Calculations with rev-vdW-DF2 in VASP 6.6.1 provided the lattice parameter a and formation energy of the 11 crystals of space group P4/nmm that contain oxygen collected in the following table.

| crystal | a (Å) | formation energy (eV/atom) |
|---|---|---|
| GeSnO2 | 3.7296 | -1.3311 |
| ZnGe2O3 | 3.7610 | -1.1736 |
| GePbO2 | 3.8037 | -1.1802 |
| ZnCu2O3 | 3.8787 | -0.7481 |
| ZnSn2O3 | 3.9044 | -1.3505 |
| MgCuO2 | 3.9047 | -1.5006 |
| MgSn2O3 | 3.9157 | -1.7878 |
| ZnPbO2 | 3.9429 | -1.2024 |
| SrSn2O3 | 3.9675 | -1.7284 |
| BaSn2O3 | 3.9904 | -1.7086 |
| CaSn2O3 | 4.0209 | -1.8832 |

Of all the entries, CaSn2O3 shows the largest lattice parameter a (4.0209 Å), while GeSnO2 shows the smallest lattice parameter a (3.7296 Å). A higher formation energy is, for the most part, accompanied by a smaller lattice parameter a. ZnCu2O3 and GeSnO2 do not follow the tendency. The formation energy is -0.7481 eV/atom for ZnCu2O3 and -1.3311 eV/atom for GeSnO2, so higher for ZnCu2O3, while the lattice parameter a of ZnCu2O3 (3.8787 Å) is larger than that of GeSnO2 (3.7296 Å). On average, the lattice parameter a is 3.7648 Å for the 3 crystals that contain germanium and 3.9406 Å for the others.